# Table of Drude plasma energy and volume per atom for crystals that contain indium

The table lists 8 crystals that contain indium together with their Drude plasma energy and volume per atom, calculated with PBE+D3(BJ) in VASP. The column of mean atomic masses does not derive from the calculations. It follows from the composition given by the formula.

<table>
<tr><th>crystal</th><th>structure</th><th>mean atomic mass (u)</th><th>Drude plasma energy (eV)</th><th>volume per atom (Å³)</th></tr>
<tr><td>AlIn</td><td>P4/mmm</td><td>71</td><td>11.88</td><td>21.14</td></tr>
<tr><td>LiIn</td><td>CsCl type</td><td>61</td><td>8.01</td><td>18.30</td></tr>
<tr><td>InAg</td><td>WC type</td><td>111</td><td>7.51</td><td>20.23</td></tr>
<tr><td>InBi</td><td>P4/nmm</td><td>162</td><td>4.02</td><td>29.49</td></tr>
<tr><td>InSb</td><td>P4/nmm</td><td>118</td><td>4.01</td><td>27.58</td></tr>
<tr><td>InAs</td><td>P4/nmm</td><td>95</td><td>3.06</td><td>23.37</td></tr>
<tr><td>InP</td><td>P4/nmm</td><td>73</td><td>2.90</td><td>21.36</td></tr>
<tr><td>InSbTe3</td><td>R3m</td><td>124</td><td>1.50</td><td>30.85</td></tr>
</table>

Crystals with a higher Drude plasma energy tend to have a smaller volume per atom. An exception is InBi compared with InP. Although InBi has the higher Drude plasma energy, 4.02 eV against 2.90 eV, its volume per atom of 29.49 Å³ is larger than the 21.36 Å³ of InP. With respect to the Drude plasma energy, the extremes are AlIn at 11.88 eV and InSbTe3 at 1.50 eV. The series InP 2.90 eV, InAs 3.06 eV, InSb 4.01 eV, InBi 4.02 eV differs in one element only, taken from successive periods of the same group. The Drude plasma energy increases monotonically along it.